**Calculated density and minimum direct gap of crystals that contain selenium**

Below are 11 crystals that contain selenium. For each, density and minimum direct gap were calculated with PBE, using GPAW. Volumes from PBE are usually slightly too large. So the densities are slightly too low.

| crystal | density (g/cm³) | minimum direct gap (eV) |
|---|---|---|
| Na2Se (antifluorite) | 2.6 | 2.028 |
| MgSe (wurtzite) | 3.2 | 2.568 |
| K2CdSiSe4 (I-4) | 3.6 | 1.996 |
| MgZn2SeS2 (P3m1) | 3.7 | 1.697 |
| K2Na3Ag3Se4 (Cm) | 3.8 | 0.981 |
| SiSe2 (P3_121) | 3.9 | 1.793 |
| SrMgTeSe (R3m) | 4.6 | 1.790 |
| TeSe2 (P4_32_12) | 4.9 | 0.926 |
| Cd4TeSe3 (P-43m) | 5.4 | 0.440 |
| ZnPbSe2 (P3m1) | 5.8 | 1.326 |
| RuTeSe (Pmn2_1) | 8.1 | 0.845 |

The minimum direct gap is largest for MgSe (2.568 eV) and smallest for Cd4TeSe3 (0.440 eV). Crystals with a larger minimum direct gap mostly have a lower density. SiSe2 does not follow this. Its minimum direct gap is larger than that of MgZn2SeS2, 1.793 eV against 1.697 eV. Yet its density is higher: 3.9 g/cm³ against 3.7 g/cm³. 4 crystals contain tellurium. Their mean minimum direct gap is 1.000 eV. For the others it is 1.770 eV.